This table contains 19 crystals that contain zirconium. Their band gap and effective hole mass were computed in VASP 6.6.1 with r2SCAN. Before the values were calculated, the structures were relaxed with PBE. The mean atomic mass is included for reference and follows from the formula rather than from the calculations.

| crystal | structure | band gap (eV) | hole mass (mₑ) | mean atomic mass (u) |
|---|---|---|---|---|
| ZrSiC2 | P3m1 | 0.9 | 0.82 | 35.8 |
| ZrHfGe2O8 | Pmmm | 1.5 | 2.09 | 45.2 |
| ZrTiSn2O6 | P4mm | 1.9 | 0.55 | 47.3 |
| ZrHfGe2O8 | C2/m | 1.9 | 1.72 | 45.2 |
| ZrTiGe2O6 | P4mm | 1.9 | 0.71 | 38.0 |
| ZrSi2GeO8 | P2/m | 2.0 | 1.58 | 29.0 |
| ZrTiSiSnO8 | P-1 | 2.0 | 1.82 | 34.5 |
| BaZrAl2O6 | P4/mmm | 2.0 | 0.86 | 37.9 |
| ZrSi5N8 | R-3m | 2.1 | 0.65 | 24.6 |
| ZrGeO3 | Amm2 | 2.8 | 0.85 | 42.4 |
| PbZrO3 | Amm2 | 3.1 | 0.62 | 69.3 |
| ZrHfPb2O6 | R3m | 3.5 | 0.90 | 78.0 |
| BaZrAl2O6 | Imm2 | 3.8 | 1.30 | 37.9 |
| KLaZr2O6 | Amm2 | 3.8 | 1.46 | 45.6 |
| KZr2BiO6 | Amm2 | 3.9 | 1.83 | 52.7 |
| Zr2HfO6 | P-3m1 | 3.9 | 0.71 | 50.8 |
| ZrHfO4 | R-3m | 3.9 | 0.71 | 55.6 |
| Zr2TiSiO8 | I-4m2 | 4.0 | 4.31 | 32.2 |
| ZrHfGe2O8 | I-4m2 | 4.6 | 2.37 | 45.2 |

The effective hole mass ranges from 0.55 mₑ for ZrTiSn2O6 to 4.31 mₑ for Zr2TiSiO8. No consistent trend of the band gap with the effective hole mass could be identified in the table. For ZrTiSiSnO8 and KZr2BiO6, the effective hole masses of 1.82 mₑ and 1.83 mₑ are close, whereas the band gaps, 2.0 eV and 3.9 eV, are not.